# The volume per atom and elastic constant C13 of crystals of two elements

I ran r2SCAN+D3(BJ)-ATM calculations in the unnamed plane-wave code for 13 crystals of two elements, and the table gives the volume per atom and elastic constant C13 that came out of them. I did not calculate the mean atomic mass. It comes directly from the chemical formula.

```
crystal  structure  volume per atom (Å³)  mean atomic mass (u)  C13 (GPa)
CdCl2         R-3m                  25.0                 61.10         10
InSe           R3m                  29.8                 96.90         11
HfO2        rutile                  12.5                 70.16        156
SnO         P4/nmm                  17.4                 67.35         13
AlAs      wurtzite                  22.6                 50.95         36
ZnCl2         R-3m                  21.2                 45.43          8
MgCl2         R-3m                  22.3                 31.74          7
VO2         rutile                   9.7                 27.65        148
SnO2        rutile                  12.0                 50.24        155
SiO2        rutile                   7.8                 20.03        197
GaTe      P6_3/mmc                  30.7                 98.66          7
Al2O3         R-3c                   8.4                 20.39        122
IrO2        rutile                  10.6                 74.74        215
```

A larger volume per atom usually goes with a lower elastic constant C13 here. Compare InSe with MgCl2. Although InSe has the larger volume per atom, 29.8 Å³ against 22.3 Å³, its elastic constant C13 of 11 GPa is higher than that of MgCl2, 7 GPa. If I take the 7 crystals that contain oxygen, their elastic constants C13 average 144 GPa. For the rest of the table the average is 13 GPa.